For 11 point defects in crystals that contain tin, the substitution energy and change in volume per atom were calculated with PET-OMat-S using UPET. The results are given below.

```
crystal	crystal structure	defect	substitution energy (eV)	change in volume (%)
Si3Ge4Sn	P3m1	Al-doped, cell of 32 atoms	-0.31	-1.493
Si4Ge2SnC3	R3m	As-doped, cell of 30 atoms	-0.17	0.306
MoSn3S8	R-3m	Sb-doped, cell of 24 atoms	0.34	0.335
Si2GeSn	P3m1	Al-doped, cell of 36 atoms	0.45	0.539
Si5Sn	P-3m1	In-doped, cell of 36 atoms	0.83	1.189
BeCdSn2P4	I-4	Sb-doped, cell of 32 atoms	0.98	0.219
SiGe2Sn3N8	Pm	Sb-doped, cell of 42 atoms	1.36	0.447
ZnSnO3	R-3	In-doped, cell of 40 atoms	1.39	0.467
Sn2SeO3	R-3m	As-doped, cell of 24 atoms	1.72	0.709
Si2GeSnC2	P3m1	Bi-doped, cell of 24 atoms	2.03	5.704
MgSnO3	R-3	Sb-doped, cell of 40 atoms	5.06	3.064
```

In most cases, a higher substitution energy goes with a larger change in volume per atom. The tendency does not hold for In-doped ZnSnO3 and In-doped Si5Sn. Although In-doped ZnSnO3 has the higher substitution energy, 1.39 eV compared with 0.83 eV, its change in volume per atom of 0.467 % is smaller than the 1.189 % of In-doped Si5Sn. One more deviation occurs between Sb-doped BeCdSn2P4 and Sb-doped MoSn3S8. Despite the higher substitution energy of Sb-doped BeCdSn2P4 (0.98 eV, compared with 0.34 eV for Sb-doped MoSn3S8), its change in volume per atom is smaller: 0.219 % against 0.335 %. The change in volume per atom ranges from -1.493 % for Al-doped Si3Ge4Sn to 5.704 % for Bi-doped Si2GeSnC2.